Films with (100) faces: calculated maximum atomic spin moment and mean nearest-neighbour distance

The table below lists the maximum atomic spin moment and mean nearest-neighbour distance of 10 films with (100) faces. All values were calculated with PBEsol in Quantum ESPRESSO.

```
crystal       crystal structure                   film  max. spin moment of an atom (μB)  mean nearest-neighbour distance (Å)
MoO2(100)              P4_2/mnm                  6.9 Å                             0.515                                 1.92
TiVO4(100)               Pmn2_1                  3.7 Å                             0.564                                 1.77
NaNiO2(100)                C2/m                 10.0 Å                             0.656                                 1.97
HfVO4(100)              P-42_1m                  9.3 Å                             1.042                                 1.88
CrO2(100)                     –  9 Å, O at the surface                             1.742                                 1.82
Co2PtIr(100)              I-4m2                  7.3 Å                             1.895                                 2.50
Co6Pd(100)                 C2/m                  3.9 Å                             1.983                                 2.32
MnAs(100)                  Pnma                  8.1 Å                             3.078                                 2.41
MgFeF4(100)                Cmmm                 10.0 Å                             3.449                                 1.98
CaMnSn(100)              P4/nmm                  4.4 Å                             3.564                                 2.77
```

The maximum atomic spin moment is largest for CaMnSn(100) (3.564 μB) and smallest for MoO2(100) (0.515 μB). In most cases, a larger maximum atomic spin moment goes together with a larger mean nearest-neighbour distance. The trend does not hold for MgFeF4(100) and Co2PtIr(100). Although MgFeF4(100) has the larger maximum atomic spin moment of the two (3.449 μB against 1.895 μB), its mean nearest-neighbour distance is smaller than that of Co2PtIr(100) (1.98 Å against 2.50 Å). CrO2(100) and MoO2(100) are likewise an exception, since CrO2(100) has the larger maximum atomic spin moment, 1.742 μB compared with 0.515 μB, but a mean nearest-neighbour distance that is smaller: 1.82 Å compared with 1.92 Å. The mean maximum atomic spin moment is 0.904 μB for the 5 crystals that contain oxygen and 2.794 μB for all other entries.